### Point defects in crystals that contain oxygen: maximum shift of a host atom, defect formation energy and gap between filled and empty levels

For 7 point defects in crystals that contain oxygen, the maximum shift of a host atom, defect formation energy and gap between filled and empty levels listed here were obtained from calculations with r2SCAN, carried out in VASP.

```
crystal       crystal structure                                      defect  max. shift of a host atom (Å)  defect formation energy (eV)  gap between filled and empty levels (eV)
K4Br2O                   I4/mmm                 O vacancy, cell of 34 atoms                          0.373                          5.04                                      0.31
ZnSiO3                      R32            H interstitial, cell of 41 atoms                          0.391                          3.93                                      0.00
ScInSi2O7                    C2   O vacancy (site 2 of 4), cell of 32 atoms                          0.840                          5.40                                      3.68
Ba2BiSbCl2O4               Amm2  Ba vacancy (site 1 of 2), cell of 29 atoms                          0.858                          8.70                                      1.74
Ta2CoO6                P4_2/mnm         Co-on-Ta antisite, cell of 36 atoms                          0.156                          8.58                                      0.00
ZnCd5O6                   P-3m1  Cd vacancy (site 1 of 3), cell of 35 atoms                          0.152                          4.63                                      0.00
Mg2Zn2CdO5                   Cm  Zn vacancy (site 1 of 2), cell of 29 atoms                          0.289                          6.42                                      0.03
```

A tendency is apparent: the gap between filled and empty levels is mostly larger in those crystals where the maximum shift of a host atom is larger. An exception is found in the H interstitial in ZnSiO3 and the Zn vacancy in Mg2Zn2CdO5. The maximum shift of a host atom of the H interstitial in ZnSiO3 is larger (0.391 Å against 0.289 Å), but its gap between filled and empty levels, at 0.00 eV, is smaller than that of the Zn vacancy in Mg2Zn2CdO5, at 0.03 eV. Of the crystals listed, 3 contain zinc. Their mean gap between filled and empty levels is 0.01 eV, compared with 1.43 eV for the others. Only neutral defects are treated, and the pure elements serve as the reservoirs with which atoms are exchanged.